None of the numbers below were measured. The volume per atom and density of these 20 crystals of two elements were calculated with RPBE+D4 in VASP 6.6.1. One property here is not a result of the calculations at all: the mean atomic mass follows from the formula alone.

```json
[
  {"crystal": "BN", "structure": "P6_3/mmc", "volume per atom (Å³)": 8.3, "density (g/cm³)": 2.5, "mean atomic mass (u)": 12},
  {"crystal": "CO2", "structure": "I-42d", "volume per atom (Å³)": 7.7, "density (g/cm³)": 3.2, "mean atomic mass (u)": 15},
  {"crystal": "SiC", "structure": "P6_3mc", "volume per atom (Å³)": 10.1, "density (g/cm³)": 3.3, "mean atomic mass (u)": 20},
  {"crystal": "AlN", "structure": "rock salt", "volume per atom (Å³)": 8.1, "density (g/cm³)": 4.2, "mean atomic mass (u)": 20},
  {"crystal": "TiO2", "structure": "C2/m", "volume per atom (Å³)": 10.9, "density (g/cm³)": 4.0, "mean atomic mass (u)": 27},
  {"crystal": "MgS", "structure": "zinc blende", "volume per atom (Å³)": 22.2, "density (g/cm³)": 2.1, "mean atomic mass (u)": 28},
  {"crystal": "MnO2", "structure": "P-3m1", "volume per atom (Å³)": 10.5, "density (g/cm³)": 4.6, "mean atomic mass (u)": 29},
  {"crystal": "ZnO", "structure": "wurtzite", "volume per atom (Å³)": 12.2, "density (g/cm³)": 5.6, "mean atomic mass (u)": 41},
  {"crystal": "MnS", "structure": "rock salt", "volume per atom (Å³)": 15.2, "density (g/cm³)": 4.8, "mean atomic mass (u)": 43},
  {"crystal": "Cu2O", "structure": "Pn-3m", "volume per atom (Å³)": 12.9, "density (g/cm³)": 6.1, "mean atomic mass (u)": 48},
  {"crystal": "ScGa3", "structure": "Cu3Au type", "volume per atom (Å³)": 16.3, "density (g/cm³)": 6.5, "mean atomic mass (u)": 64},
  {"crystal": "MnAs", "structure": "NiAs type", "volume per atom (Å³)": 15.0, "density (g/cm³)": 7.2, "mean atomic mass (u)": 65},
  {"crystal": "HfB2", "structure": "P6/mmm", "volume per atom (Å³)": 9.6, "density (g/cm³)": 11.5, "mean atomic mass (u)": 67},
  {"crystal": "ZnSe", "structure": "zinc blende", "volume per atom (Å³)": 22.6, "density (g/cm³)": 5.3, "mean atomic mass (u)": 72},
  {"crystal": "InAs", "structure": "rock salt", "volume per atom (Å³)": 22.6, "density (g/cm³)": 7.0, "mean atomic mass (u)": 95},
  {"crystal": "TaN", "structure": "rock salt", "volume per atom (Å³)": 10.6, "density (g/cm³)": 15.3, "mean atomic mass (u)": 97},
  {"crystal": "NbTe", "structure": "WC type", "volume per atom (Å³)": 20.9, "density (g/cm³)": 8.8, "mean atomic mass (u)": 110},
  {"crystal": "PtSe2", "structure": "CdI2 type", "volume per atom (Å³)": 18.9, "density (g/cm³)": 10.4, "mean atomic mass (u)": 118},
  {"crystal": "PbTe", "structure": "CsCl type", "volume per atom (Å³)": 32.5, "density (g/cm³)": 8.6, "mean atomic mass (u)": 167},
  {"crystal": "PbTe", "structure": "rock salt", "volume per atom (Å³)": 33.7, "density (g/cm³)": 8.2, "mean atomic mass (u)": 167}
]
```

Crystals with a larger volume per atom tend to have a higher mean atomic mass as well, though not in every case. Not every crystal fits. MgS has a volume per atom of 22.2 Å³ and TaN one of 10.6 Å³, so the volume per atom of MgS is larger. Yet the mean atomic mass of MgS is lower: 28 u against 97 u. A further case involves ZnO and HfB2: although ZnO has the larger volume per atom, 12.2 Å³ to the 9.6 Å³ of HfB2, the mean atomic mass of ZnO is lower, 41 u against 67 u. Of all the crystals here, PbTe (rock salt) has the largest volume per atom (33.7 Å³) and CO2 the smallest (7.7 Å³).